Computed band gaps for a set of crystals that contain aluminium

We calculated the band gaps of 7 crystals that contain aluminium with r2SCAN0, using VASP, and collect the results in the table below. The crystal structures used in these calculations had been relaxed beforehand with PBEsol. The mean atomic mass is determined by the composition and is therefore not an outcome of the calculations.

\begin{tabular}{lrrr}
\hline
crystal & structure & mean atomic mass (u) & band gap (eV) \\
\hline
AlInAs2 & P-4m2 & 73 & 2.461 \\
KHf2AlO6 & Amm2 & 52 & 5.527 \\
AlIn2As3 & P3m1 & 80 & 1.867 \\
KTi2AlO6 & Amm2 & 26 & 5.757 \\
Al3AsP2 & P3m1 & 36 & 2.915 \\
TaAlO4 & Cmmm & 45 & 4.511 \\
KZr2AlO6 & Amm2 & 34 & 5.653 \\
\hline
\end{tabular}

Among the crystals considered, KTi2AlO6 has the largest band gap (5.757 eV), whereas AlIn2As3 has the smallest band gap (1.867 eV). In general, the band gap decreases as the mean atomic mass increases, so that a higher mean atomic mass mostly goes with a smaller band gap.

For KHf2AlO6 and Al3AsP2 the trend is reversed: KHf2AlO6 has the higher mean atomic mass of the two (52 u against 36 u), while its band gap is larger (5.527 eV against 2.915 eV). The band gap declines steadily along KTi2AlO6 5.757 eV, KZr2AlO6 5.653 eV, KHf2AlO6 5.527 eV, a series in which one element descends through its group while the rest of the composition is unchanged. Averaged over the 4 crystals that contain oxygen, the band gap is 5.362 eV, against 2.414 eV for the others. Whether all of these crystals can actually be made is not something these calculations can show, and some are known only on paper.